# Calculated minimum direct gap and surface energy for films that contain oxygen

Below are minimum direct gap and surface energy of 21 films that contain oxygen. They come from PBEsol calculations run in the unnamed plane-wave code.

```
crystal	crystal structure	film	minimum direct gap (eV)	surface energy (J/m²)
AlIn2Cu3O6(010)	C2/m	9.5 Å	0.38	1.1
SnO2(001)	rutile	8.0 Å	0.59	2.1
ScInCu2O4(11-20)	P-3m1	6.5 Å	0.65	1.0
TiAlBi2O6(11-20)	R-3	11.1 Å	1.05	0.5
TiGeO4(010)	Cmmm	16.1 Å	1.08	1.0
GaInO3(10-11)	R-3	8.6 Å	1.22	1.7
MgNiO3(0001)	R-3	4.5 Å	1.32	1.1
Mg3ZnO4(11-20)	R-3m	7.5 Å	1.36	2.1
Zn2GaNO2(100)	Cmc2_1	9.6 Å	1.47	0.9
BaSrZn2S2O2(010)	Amm2	5.8 Å	1.99	0.8
Ta2O5(010)	Pmmn	19.5 Å	2.04	0.7
ScInO3(11-20)	R3c	10.8 Å	2.11	1.4
AlBiO3(11-20)	R3c	10.7 Å	2.30	1.3
Ba2YNbO6(110)	Fm-3m	6.0 Å	2.45	1.2
Sr2SnO4(110)	Cmce	13.0 Å	2.46	1.2
ZrTiO4(100)	Pmma	7.8 Å	2.93	0.8
TaGaO4(001)	P2/c	7.4 Å	2.96	1.5
Mg2As2O7(110)	C2/m	5.1 Å	3.43	0.7
ZrO2(110)	P2_1/c	7.3 Å	3.80	1.3
BaMoO4(001)	I4_1/a	9.5 Å	3.94	0.4
YAlO3(11-20)	R-3c	5.3 Å	4.08	1.3
```

The mean surface energy is 0.8 J/m² among the 3 crystals that contain titanium. It is 1.2 J/m² among the others. In these data, the minimum direct gap does not follow the surface energy in any clear way.